The table below lists the elastic constant C12 and lattice parameter a of 14 crystals with the rock-salt structure, as calculated with r2SCAN in GPAW.

```json
[
  {"crystal": "InN", "C12 (GPa)": 133, "a (Å)": 4.6541},
  {"crystal": "NiO", "C12 (GPa)": 132, "a (Å)": 4.1959},
  {"crystal": "TiC", "C12 (GPa)": 129, "a (Å)": 4.3324},
  {"crystal": "PtS", "C12 (GPa)": 107, "a (Å)": 5.0238},
  {"crystal": "MgO", "C12 (GPa)": 94, "a (Å)": 4.2109},
  {"crystal": "ZnS", "C12 (GPa)": 71, "a (Å)": 5.0633},
  {"crystal": "HgS", "C12 (GPa)": 71, "a (Å)": 5.5355},
  {"crystal": "HfB", "C12 (GPa)": 63, "a (Å)": 4.8361},
  {"crystal": "AuBr", "C12 (GPa)": 60, "a (Å)": 5.7706},
  {"crystal": "MnS", "C12 (GPa)": 49, "a (Å)": 5.2256},
  {"crystal": "SiGe", "C12 (GPa)": 43, "a (Å)": 5.2082},
  {"crystal": "GeSn", "C12 (GPa)": 26, "a (Å)": 5.7287},
  {"crystal": "LiCl", "C12 (GPa)": 21, "a (Å)": 5.1174},
  {"crystal": "SnBi", "C12 (GPa)": 16, "a (Å)": 6.3083}
]
```

The largest lattice parameter a in the table belongs to SnBi (6.3083 Å), the smallest to NiO (4.1959 Å). The lattice parameter a and the elastic constant C12 tend to move in opposite directions: where the lattice parameter a is larger, the elastic constant C12 is mostly lower.

One exception is AuBr. Its lattice parameter a of 5.7706 Å exceeds the 5.1174 Å of LiCl, while its elastic constant C12, at 60 GPa, is higher than that of LiCl, at 21 GPa. The tendency also fails for InN compared with MgO. The lattice parameter a of InN is larger, 4.6541 Å as opposed to 4.2109 Å, yet InN has the higher elastic constant C12, 133 GPa as against 94 GPa. The lattice parameter a hardly distinguishes ZnS (5.0633 Å) from LiCl (5.1174 Å). The elastic constant C12, however, does: 71 GPa for ZnS, 21 GPa for LiCl.